For 9 crystals of space group Cm that contain oxygen, the band gaps were calculated with PBE, using CP2K, and the results are collected in the table. Lattice and atomic positions were taken from an earlier relaxation carried out with PBEsol. The mean atomic mass in the table is not a calculated result but follows directly from the formula.

| crystal | band gap (eV) | mean atomic mass (u) |
|---|---|---|
| Y2HfGeO7 | 4.44 | 49 |
| Sc2SiGeO7 | 4.46 | 28 |
| TaNbO5 | 2.07 | 51 |
| Ga3InO6 | 1.86 | 42 |
| Ti3GeO8 | 2.39 | 29 |
| NbW3O8 | 0.00 | 64 |
| Y2SiGeO7 | 4.57 | 36 |
| ZrTi2Pb3O9 | 2.03 | 64 |
| HfWO5 | 0.90 | 63 |

In most pairs of crystals, the one with the larger band gap has the lower mean atomic mass. TaNbO5 and Ga3InO6 go against this tendency: TaNbO5 has the larger band gap (2.07 eV against 1.86 eV), yet its mean atomic mass is higher, 51 u against 42 u.

In the band gap column, the top value is found for Y2SiGeO7 and the bottom value for NbW3O8, 4.57 eV and 0.00 eV respectively. For the 4 crystals that contain germanium, the band gap averages 3.97 eV. The others average 1.37 eV. With a band gap of 4.44 eV for Y2HfGeO7 and 4.46 eV for Sc2SiGeO7, the two crystals are almost alike in this respect, yet their mean atomic mass differs markedly, 49 u compared with 28 u.